For 6 crystals of three elements I computed the quasiparticle mass enhancement and Sommerfeld coefficient with PBEsol+DMFT in w2dynamics 1.1.5 on the bands of Quantum ESPRESSO 7.5, and the results are collected in the table below. These calculations start from structures that had already been relaxed with rev-vdW-DF2. The calculations assume a paramagnet at 600 K. The mean atomic mass does not depend on the calculations at all, as it is fixed by the formula.

\begin{tabular}{lrrrr}
\hline
crystal & structure & mass enhancement & mean atomic mass (u) & Sommerfeld coefficient γ (mJ/(K²·mol of atoms)) \\
\hline
HfVSe4 & P-3m1 & 1.89 & 91 & 4.558 \\
VSeS & R-3m & 1.45 & 54 & 3.061 \\
CrNi2Se4 & P-42m & 1.45 & 69 & 4.144 \\
VMo3S8 & P-6m2 & 1.43 & 50 & 0.999 \\
NbSeS & R-3m & 1.11 & 68 & 1.456 \\
CrCu2Se4 & P-42m & 1.11 & 71 & 0.269 \\
\hline
\end{tabular}

Crystals with a larger Sommerfeld coefficient tend to have a larger quasiparticle mass enhancement as well, though the trend is not strict. One pair that goes against the trend is NbSeS and VMo3S8. The Sommerfeld coefficient is 1.456 mJ/(K²·mol of atoms) for NbSeS and 0.999 mJ/(K²·mol of atoms) for VMo3S8, while the quasiparticle mass enhancement is 1.11 and 1.43, so the quasiparticle mass enhancement of NbSeS is smaller despite its larger Sommerfeld coefficient. Of all the entries, HfVSe4 shows the largest Sommerfeld coefficient (4.558 mJ/(K²·mol of atoms)) and CrCu2Se4 the smallest (0.269 mJ/(K²·mol of atoms)).